# Band gaps results for crystals of space group P312

This record gives calculated band gaps for 8 crystals of space group P312. The calculations were run in FLEUR MaX-R8.1 with LDA. The crystal structures had been relaxed with PBEsol beforehand. The mean atomic mass column was taken from the formula, not from the calculations.

```
crystal   mean atomic mass (u)  band gap (eV)
Ta6CN2                     125            0.0
Ru6CN2                      72            0.0
Nb6CN2                      66            0.0
Nb6C2N                      66            0.0
SrBiSbO6                    57            1.7
CdMoSiO6                    37            1.8
LiZnAlF6                    24            5.6
CaLiAlF6                    21            7.6
```

Averaged over the 4 crystals that contain carbon, the band gap was 0.0 eV. For the rest it was 4.2 eV. Crystals with a larger band gap generally had a lower mean atomic mass.

The LDA band gaps were expected to be somewhat smaller than measured ones, as is usual for this method.